**Calculated change in volume per atom and distance to the site's neighbours of zinc-doped crystals**

This page collects calculated change in volume per atom and distance to the site's neighbours for 16 zinc-doped crystals. The calculations used r2SCAN as implemented in VASP.

```
crystal     crystal structure                      defect  change in volume (%)  mean distance to neighbours (Å)
Cd2HgTe2Se               P3m1  Zn-doped, cell of 24 atoms                 -1.83                           2.6139
AlIn4As3P2                R3m  Zn-doped, cell of 30 atoms                 -1.80                           2.4462
InIr3              Cu3Au type  Zn-doped, cell of 32 atoms                 -1.03                           2.7370
GaAg3              Cu3Au type  Zn-doped, cell of 32 atoms                 -0.55                           2.8710
AlAg                       Pm  Zn-doped, cell of 32 atoms                 -0.32                           2.8306
ZrAl2                P6_3/mmc  Zn-doped, cell of 36 atoms                 -0.30                           2.6091
Ga3Pt5                   Cmmm  Zn-doped, cell of 32 atoms                 -0.26                           2.7826
SrAuSi3                  I4mm  Zn-doped, cell of 25 atoms                 -0.26                           2.5246
GaIn5As6                P-4m2  Zn-doped, cell of 48 atoms                 -0.16                           2.4968
Li2MgSi                 P-43m  Zn-doped, cell of 32 atoms                  0.24                           2.6002
CuPt7                   Fm-3m  Zn-doped, cell of 32 atoms                  0.28                           2.7698
NiO                 rock salt  Zn-doped, cell of 32 atoms                  0.32                           2.1163
CaCuP                P6_3/mmc  Zn-doped, cell of 24 atoms                  1.10                           2.3413
BP                zinc blende  Zn-doped, cell of 54 atoms                  2.17                           2.1727
TaAlO4                   Cmmm  Zn-doped, cell of 24 atoms                  2.52                           2.0665
Si3N4                  P6_3/m  Zn-doped, cell of 28 atoms                  2.99                           1.9143
```

The largest distance to the site's neighbours in the table belongs to Zn-doped GaAg3 (2.8710 Å), the smallest to Zn-doped Si3N4 (1.9143 Å). There is a general tendency for the change in volume per atom to be smaller in crystals where the distance to the site's neighbours is larger. The tendency does not hold for Zn-doped CuPt7 and Zn-doped AlIn4As3P2. With a distance to the site's neighbours of 2.7698 Å against 2.4462 Å, Zn-doped CuPt7 still has a change in volume per atom of 0.28 %, which is larger than the -1.80 % of Zn-doped AlIn4As3P2. Zn-doped AlAg and Zn-doped Cd2HgTe2Se also go against the trend: Zn-doped AlAg has the larger distance to the site's neighbours (2.8306 Å against 2.6139 Å), yet its change in volume per atom is larger than that of Zn-doped Cd2HgTe2Se (-0.32 % against -1.83 %). Zn-doped Cd2HgTe2Se and Zn-doped Li2MgSi have nearly the same distance to the site's neighbours (2.6139 Å and 2.6002 Å) but clearly different changes in volume per atom (-1.83 % and 0.24 %). The mean distance to the site's neighbours is 2.7168 Å for the 3 crystals that contain gallium and 2.4417 Å for all others.